### Calculated band gap and lattice parameter a of crystals of space group I4mm that contain aluminium

Each row gives the band gap and lattice parameter a of one of 6 crystals of space group I4mm that contain aluminium, as calculated with r2SCAN+rVV10 in VASP.

| crystal | band gap (eV) | a (Å) |
|---|---|---|
| SrLaAlO4 | 3.485 | 3.756 |
| CaLaAlO4 | 3.408 | 3.694 |
| BaLaAlO4 | 3.086 | 3.838 |
| LaAlPbO4 | 2.760 | 3.766 |
| ZrTiAl6 | 0.000 | 3.935 |
| LaAl3Au | 0.000 | 4.351 |

The tendency is clear but not strict: a larger band gap usually means a smaller lattice parameter a. SrLaAlO4 and CaLaAlO4 do not fit. The band gap is larger for SrLaAlO4 (3.485 eV against 3.408 eV), while the lattice parameter a of SrLaAlO4 is larger (3.756 Å against 3.694 Å). Lattice parameter a grows steadily down the group: CaLaAlO4 3.694 Å, SrLaAlO4 3.756 Å, BaLaAlO4 3.838 Å.